## Volume per atom and density for crystals of three elements

I calculated the volume per atom and density of 12 crystals of three elements with SevenNet-l3i5, using SevenNet 0.13.0, and put the results in the table below. The mean atomic mass in the table is taken from the formula and is not a calculation result.

| crystal | volume per atom (Å³) | density (g/cm³) | mean atomic mass (u) |
|---|---|---|---|
| FeCo3Pt4 (P-4m2) | 13.270 | 15.85 | 126.62 |
| MgRh2Sn (Heusler) | 16.032 | 9.03 | 87.21 |
| Ni2AsP (C2/m) | 13.392 | 6.92 | 55.82 |
| GaInO3 (Cm) | 12.481 | 6.19 | 46.51 |
| AlMoN2 (P3m1) | 11.540 | 5.43 | 37.74 |
| NaLaO2 (R-3m) | 16.567 | 4.86 | 48.47 |
| Fe4O3F5 (Amm2) | 11.837 | 4.28 | 30.53 |
| LaAs3O9 (C222_1) | 16.246 | 3.99 | 39.05 |
| KCoF3 (P4/mmm) | 13.722 | 3.75 | 31.01 |
| BaNaP (P-62m) | 29.075 | 3.64 | 63.76 |
| YScAl4 (Pmma) | 19.321 | 3.46 | 40.30 |
| KLiTe (P4/nmm) | 30.418 | 3.16 | 57.88 |

Of all the entries, KLiTe comes out with the largest volume per atom (30.418 Å³), while the smallest volume per atom belongs to AlMoN2 (11.540 Å³). As a rough trend, the entries with a larger volume per atom have a lower density. One case that doesn't fit is MgRh2Sn compared with Fe4O3F5. The volume per atom of MgRh2Sn is 16.032 Å³ and that of Fe4O3F5 is 11.837 Å³, but the density of MgRh2Sn (9.03 g/cm³) is higher than the 4.28 g/cm³ of Fe4O3F5. Its larger volume per atom would make MgRh2Sn less dense than Fe4O3F5, but the heavier atoms reverse that: 87.21 u on average for MgRh2Sn, against 30.53 u for Fe4O3F5. FeCo3Pt4 and Ni2AsP have nearly the same volume per atom (13.270 Å³ and 13.392 Å³), but their density differs clearly: 15.85 g/cm³ against 6.92 g/cm³.